For 6 crystals with the fluorite structure that contain hydrogen, the transverse speed of sound, lattice parameter a and elastic constant C12 were calculated with PET-OMAD-S using UPET 0.3.1. The values are given below.

| crystal | transverse speed of sound (km/s) | a (Å) | C12 (GPa) |
|---|---|---|---|
| BaH2 | 2.256 | 6.2377 | 20.69 |
| LuH2 | 3.205 | 4.9704 | 45.38 |
| CaH2 | 4.248 | 5.3476 | 23.12 |
| VH2 | 2.971 | 4.1622 | 147.16 |
| SrH2 | 2.701 | 5.7854 | 22.68 |
| ScH2 | 4.439 | 4.7244 | 66.16 |

No exception is found: sorting by lattice parameter a reproduces the order by elastic constant C12 backwards. The series CaH2 23.12 GPa, SrH2 22.68 GPa, BaH2 20.69 GPa differs only in one element, taken from successive rows of the same group. The elastic constant C12 falls steadily along it.